The following table contains the density, mean nearest-neighbour distance and effective hole mass of 12 crystals that contain aluminium. None of the values are measured. They were obtained from calculations with PBE in VASP.

| crystal | structure | density (g/cm³) | mean nearest-neighbour distance (Å) | hole mass (mₑ) |
|---|---|---|---|---|
| Sc2AlBiO6 | R32 | 5.564 | 1.970 | 3.73 |
| ZrAl2PbO6 | Imm2 | 6.857 | 1.985 | 1.27 |
| Y3AlGa3InN8 | Pm | 5.213 | 2.029 | 2.18 |
| Sc2Al3GaN6 | P4mm | 4.559 | 2.059 | 0.31 |
| Sc2Al3InN6 | C2/m | 4.876 | 2.145 | 0.46 |
| Sc4AlGaN6 | Pmmm | 4.612 | 2.167 | 0.41 |
| Al3GaB2As4P2 | Cm | 3.868 | 2.215 | 0.26 |
| AlGa2P3 | P6_3mc | 3.439 | 2.382 | 0.29 |
| AlGaS3 | R32 | 3.534 | 2.406 | 0.62 |
| Al4As3P | Cc | 3.306 | 2.433 | 0.25 |
| ScAl2Ga3As6 | P31m | 4.259 | 2.496 | 0.25 |
| Al5Sb4As | I-4 | 4.021 | 2.598 | 0.17 |

The values of effective hole mass span the interval between Al5Sb4As, at 0.17 mₑ, and Sc2AlBiO6, at 3.73 mₑ. A larger mean nearest-neighbour distance usually goes together with a smaller effective hole mass in this table. Not every pair follows this rule. With 2.406 Å against 2.059 Å, AlGaS3 has a larger mean nearest-neighbour distance than Sc2Al3GaN6, but its effective hole mass is larger: 0.62 mₑ compared with 0.31 mₑ. The crystals Sc2AlBiO6 and ZrAl2PbO6 have nearly the same mean nearest-neighbour distance (1.970 Å and 1.985 Å), but clearly different values of effective hole mass (3.73 mₑ and 1.27 mₑ). Not all of these crystals are necessarily obtainable in practice, since calculations like these cannot show that, and some exist only on paper.